We ran PBE calculations in Quantum ESPRESSO 7.5 for 17 crystals of two elements, and the table shows the resulting band gap and effective hole mass. The structures used here were relaxed beforehand with PBEsol. As is usual for PBE, the calculated band gaps are likely somewhat smaller than measured ones.

```json
[
  {"crystal": "RbCl (CsCl type)", "band gap (eV)": 5.144, "hole mass (mₑ)": 1.45},
  {"crystal": "AlN (wurtzite)", "band gap (eV)": 4.165, "hole mass (mₑ)": 0.67},
  {"crystal": "HfO2 (P4_2/mnm)", "band gap (eV)": 4.060, "hole mass (mₑ)": 2.05},
  {"crystal": "Ta2O5 (C2/c)", "band gap (eV)": 3.215, "hole mass (mₑ)": 3.82},
  {"crystal": "SiC (wurtzite)", "band gap (eV)": 2.286, "hole mass (mₑ)": 0.73},
  {"crystal": "GaP (zinc blende)", "band gap (eV)": 1.586, "hole mass (mₑ)": 0.21},
  {"crystal": "AlAs (zinc blende)", "band gap (eV)": 1.443, "hole mass (mₑ)": 0.24},
  {"crystal": "SiC (zinc blende)", "band gap (eV)": 1.363, "hole mass (mₑ)": 0.49},
  {"crystal": "BP (zinc blende)", "band gap (eV)": 1.232, "hole mass (mₑ)": 0.28},
  {"crystal": "CdS (wurtzite)", "band gap (eV)": 1.192, "hole mass (mₑ)": 0.34},
  {"crystal": "CdS (P6_3mc)", "band gap (eV)": 1.161, "hole mass (mₑ)": 0.32},
  {"crystal": "In2Te5 (I4/m)", "band gap (eV)": 0.766, "hole mass (mₑ)": 0.30},
  {"crystal": "CdTe (P6_3mc)", "band gap (eV)": 0.751, "hole mass (mₑ)": 0.16},
  {"crystal": "B2Te5 (I4/m)", "band gap (eV)": 0.630, "hole mass (mₑ)": 0.30},
  {"crystal": "Si2Ge (P-3m1)", "band gap (eV)": 0.555, "hole mass (mₑ)": 0.18},
  {"crystal": "Si3Ge5 (R3m)", "band gap (eV)": 0.524, "hole mass (mₑ)": 0.12},
  {"crystal": "Si9Ge (I-4m2)", "band gap (eV)": 0.519, "hole mass (mₑ)": 0.21}
]
```

Among the crystals in the table, Ta2O5 has the largest effective hole mass at 3.82 mₑ, and Si3Ge5 has the smallest at 0.12 mₑ. There is a general trend in the table for the effective hole mass to be larger where the band gap is larger. One exception is GaP. Its band gap is larger than that of CdS (P6_3mc) (1.586 eV against 1.161 eV), yet its effective hole mass is smaller (0.21 mₑ against 0.32 mₑ).